We calculated the density, volume per atom and formation energy of 16 crystals that contain magnesium with MACE-MPA-0 in MACE. The results are collected in the table.

```
crystal	density (g/cm³)	volume per atom (Å³)	formation energy (eV/atom)
MgAu2Sn2Pb (R3m)	9.34	25.57	-0.2610
MgAg4Sn (F-43m)	7.74	20.55	-0.0355
Mg2HgO3 (P-3m1)	7.27	11.32	-1.9049
MgNi2Te3 (P6_322)	6.83	21.25	-0.2525
MgZnCdO3 (C2/m)	6.17	11.22	-1.7495
MgGeBi2 (I-42d)	6.06	35.30	0.1236
MgCuO2 (I4_1/amd)	4.95	10.05	-1.6946
MgCuO2 (Pm)	3.96	12.55	-1.6027
Mg5Pb (R32)	3.79	23.98	-0.0140
Mg4SiGe3N8 (P1)	3.76	12.56	-0.7158
MgZrO3 (P4mm)	3.64	14.94	-2.9149
MgNiPCl (I-4m2)	3.38	18.33	-0.5278
CaMgAl8Co2 (Cmmm)	3.07	17.93	-0.3042
MgZnAl4S8 (F-43m)	2.87	18.74	-1.1036
Mg4TeSeS2 (P3m1)	2.84	26.92	-1.2074
Mg3P2 (P-3m1)	2.29	19.58	-0.6209
```

As a tendency, the volume per atom is larger for the crystals with a higher formation energy. The tendency fails for CaMgAl8Co2 and Mg4TeSeS2. Although CaMgAl8Co2 has the higher formation energy, -0.3042 eV/atom against -1.2074 eV/atom, its volume per atom of 17.93 Å³ is smaller than the 26.92 Å³ of Mg4TeSeS2.